**Longitudinal speed of sound, elastic constant C44 and shear modulus for a set of crystals of space group P6_3/mmc**

For 11 crystals of space group P6_3/mmc, the table gives longitudinal speed of sound, elastic constant C44 and shear modulus. The values come from PBEsol calculations run in VASP.

```
crystal  longitudinal speed of sound (km/s)  C44 (GPa)  shear modulus (GPa)
Cs3AgO                                1.715       1.65                 3.98
Rb3Sb                                 2.352       3.89                 5.31
Li2MgPb                               3.515      13.74                20.98
Mg3Be                                 6.663      23.39                25.54
BaLiSb                                3.725      27.89                25.07
SrHCl                                 4.518      28.00                25.80
GaCuO2                                6.316      30.25                62.04
TiAlAu                                4.892      49.79                61.04
HfTiSi                                5.499      87.92                85.65
Nb2BAs                                7.014     200.04               132.10
WN2                                   7.503     240.80               239.02
```

Crystals with a higher shear modulus mostly have a higher longitudinal speed of sound as well. The trend does not hold for TiAlAu and Mg3Be. Although the shear modulus of TiAlAu is higher (61.04 GPa versus 25.54 GPa), its longitudinal speed of sound is lower (4.892 km/s versus 6.663 km/s). The shear modulus barely separates Mg3Be (25.54 GPa) from BaLiSb (25.07 GPa), whereas the longitudinal speed of sound does: 6.663 km/s against 3.725 km/s.